Data for point defects in crystals that contain gold: calculated maximum shift of a host atom, defect formation energy and outward shift of the neighbours

Listed here are 10 point defects in crystals that contain gold with their maximum shift of a host atom, defect formation energy and outward shift of the neighbours. These are calculated values, obtained with PET-OMat-S in UPET, not measurements.

```
crystal  crystal structure                                                                        defect  max. shift of a host atom (Å)  defect formation energy (eV)  mean outward shift of neighbours (Å)
AuSn             NiAs type                                           Sn-on-Au antisite, cell of 32 atoms                           0.15                          0.63                                   0.1
In4AuPt               R-3m                                                  Au vacancy, cell of 23 atoms                           0.15                          1.37                                  -0.1
AuPt7                Fm-3m                           Au-on-Pt antisite (next to 12 Pt), cell of 32 atoms                           0.02                          0.30                                   0.0
Au2BrCl             I4_1md  Au-on-Cl antisite, −2.4% biaxial strain in the (001) plane, cell of 32 atoms                           1.00                          2.04                                  -0.2
Na3AuS2               R-3c                                                   S vacancy, cell of 23 atoms                           1.98                          2.50                                  -2.0
Au                     hcp                                                  Au vacancy, cell of 35 atoms                           0.07                          0.34                                  -0.1
AgAu3           Cu3Au type                                           Au-on-Ag antisite, cell of 32 atoms                           0.00                          0.30                                   0.0
Ag5Au3               P-6m2                                    Ag vacancy (site 1 of 3), cell of 23 atoms                           0.04                          0.71                                   0.0
Co3Au           Cu3Au type                                           Au-on-Co antisite, cell of 32 atoms                           0.12                         -0.12                                   0.1
MgAuSb               I-4m2           Mg vacancy, −2% biaxial strain in the (001) plane, cell of 23 atoms                           0.09                          0.67                                   0.0
```

- As a rule, crystals with a higher defect formation energy have a smaller outward shift of the neighbours, though the tendency is not strict.
- The Ag vacancy in Ag5Au3 and the Au vacancy in Au show an exception. The defect formation energy is higher for the Ag vacancy in Ag5Au3 (0.71 eV, against 0.34 eV for the Au vacancy in Au), yet the outward shift of the neighbours of the Ag vacancy in Ag5Au3 is larger: 0.0 Å against -0.1 Å.
- The same departure from the tendency also appears for the Sn-on-Au antisite in AuSn and the Au-on-Pt antisite in AuPt7: the defect formation energy of the Sn-on-Au antisite in AuSn is higher (0.63 eV versus 0.30 eV), but its outward shift of the neighbours is larger, at 0.1 Å compared with 0.0 Å.

The defects are treated as neutral, and the pure elements serve as the source and sink of the exchanged atoms.